# Band gaps: crystals of space group Pm that contain phosphorus

This table holds calculated band gaps for 6 crystals of space group Pm that contain phosphorus. The method is PBE+D3(BJ), and the program is CP2K 2026.2. The crystal structures were relaxed beforehand with PBE, a different method from the one used here. Unlike the other columns, the mean atomic mass is taken from the formula alone. The band gaps here are from PBE+D3(BJ), which usually underestimates them compared with measurement.

```
crystal	mean atomic mass (u)	band gap (eV)
Li6AsPO8	17	4.41
AlGa6InP8	50	1.28
AlGaIn2P4	56	1.04
Al2Ga6P7N	44	0.74
In4Sb2AsP	101	0.00
Ga2In2SbP3	73	0.00
```

Crystals with a larger band gap mostly have a lower mean atomic mass. AlGa6InP8 and Al2Ga6P7N go against this. AlGa6InP8 has the larger band gap, 1.28 eV to 0.74 eV, while its mean atomic mass of 50 u is higher than the 44 u of Al2Ga6P7N.